### Calculated shear modulus and lattice parameter b of crystals of space group P2/m that contain fluorine

The shear modulus and lattice parameter b of 6 crystals of space group P2/m that contain fluorine were calculated with UPET 0.3.1 at the PET-MAD-S 1.6 level and are collected in the table.

```
crystal,shear modulus (GPa),b (Å)
LuScF6,43.3,3.7899
La4H2N3F,27.8,3.9752
LuYF6,40.6,3.9054
AlSbP2F2,21.2,4.1138
NaLi2F3,39.5,2.9928
LaLuF6,27.9,4.0313
```

In most cases a crystal with a higher shear modulus has a smaller lattice parameter b. The tendency does not hold for LuScF6 against NaLi2F3: the shear modulus is higher for LuScF6 (43.3 GPa against 39.5 GPa), whereas its lattice parameter b is larger (3.7899 Å against 2.9928 Å). Of these crystals, AlSbP2F2 has the largest lattice parameter b, at 4.1138 Å, whilst NaLi2F3 has the smallest lattice parameter b, at 2.9928 Å.